**Computed formation energy and volume per atom of crystals of space group P4/mbm**

Using MACE-MPA-0 in MACE, we calculated the formation energy and volume per atom of 12 crystals of space group P4/mbm, which the table below summarizes.

\begin{tabular}{lrr}
\hline
crystal & formation energy (eV/atom) & volume per atom (Å³) \\
\hline
Sr2HfTiO6 & -3.4162 & 13.1 \\
Sr2HfSnO6 & -2.9670 & 13.8 \\
SrSnO3 & -2.3679 & 13.7 \\
Sr2GaSbO6 & -2.3583 & 12.7 \\
La2CdRh2 & -0.6761 & 23.6 \\
Hf2Ni2Sn & -0.5624 & 16.9 \\
GaTlTeSe & -0.4893 & 30.5 \\
Zr2InAu2 & -0.4753 & 21.1 \\
Zr2InCo2 & -0.3600 & 17.0 \\
La2MgCu2 & -0.1995 & 24.6 \\
Hf2In5 & -0.1537 & 23.7 \\
LiHg2Si2 & 0.2304 & 19.9 \\
\hline
\end{tabular}

The volume per atom mostly increases together with the formation energy. LiHg2Si2 departs from this trend. Its formation energy is higher than that of GaTlTeSe (0.2304 eV/atom against −0.4893 eV/atom), yet its volume per atom is smaller (19.9 Å³ against 30.5 Å³). Averaged over the 4 crystals that contain strontium, the formation energy is −2.7774 eV/atom, against −0.3357 eV/atom for the other crystals.